### Results for nitrogen vacancies: outward shift of the neighbours, density of states near the Fermi level and maximum shift of a host atom

For 10 nitrogen vacancies, we calculated the outward shift of the neighbours, density of states near the Fermi level and maximum shift of a host atom with PBEsol, using the unnamed plane-wave code. The results are collected in the table below.

| crystal | crystal structure | defect | mean outward shift of neighbours (Å) | DOS within 0.4 eV of the Fermi level (states/eV per atom) | max. shift of a host atom (Å) |
|---|---|---|---|---|---|
| VWN2 | Imm2 | N vacancy, cell of 31 atoms | 0.00 | 0.4 | 0.0 |
| HfTi4N5 | R-3m | N vacancy (site 1 of 3), cell of 39 atoms | 0.04 | 0.4 | 0.1 |
| TaW7N8 | Pm | N vacancy (site 8 of 8), cell of 31 atoms | −0.02 | 0.4 | 0.1 |
| ZrTa2Nb3N6 | Cm | N vacancy (next to 3 Nb and 3 Ta), cell of 35 atoms | −0.01 | 0.3 | 0.0 |
| PaN | rock salt | N vacancy, cell of 31 atoms | 0.01 | 1.0 | 0.0 |
| WN | P6_3/mmc | N vacancy, cell of 31 atoms | −0.03 | 0.4 | 0.0 |
| AlGaAsN | P3m1 | N vacancy, cell of 35 atoms | −0.16 | 0.2 | 0.9 |
| Hf2Ti5N7 | C2/m | N vacancy (site 4 of 4), cell of 27 atoms | 0.08 | 0.4 | 0.1 |
| In6PN5 | P3m1 | N vacancy (site 3 of 5), cell of 35 atoms | −0.13 | 0.1 | 0.7 |
| Al5GaAs3N3 | P3m1 | N vacancy (site 2 of 3), cell of 47 atoms | −0.10 | 0.2 | 0.6 |

Crystals with a higher density of states near the Fermi level tend to have a larger outward shift of the neighbours as well, though not necessarily without exceptions. The trend does not hold for the N vacancy in PaN and the N vacancy in Hf2Ti5N7. Although the density of states near the Fermi level of the N vacancy in PaN is higher (1.0 states/eV per atom versus 0.4 states/eV per atom), its outward shift of the neighbours (0.01 Å) is smaller than that of the N vacancy in Hf2Ti5N7 (0.08 Å). Looking at the outward shift of the neighbours, the largest value belongs to the N vacancy in Hf2Ti5N7 (0.08 Å) and the smallest to the N vacancy in AlGaAsN (−0.16 Å).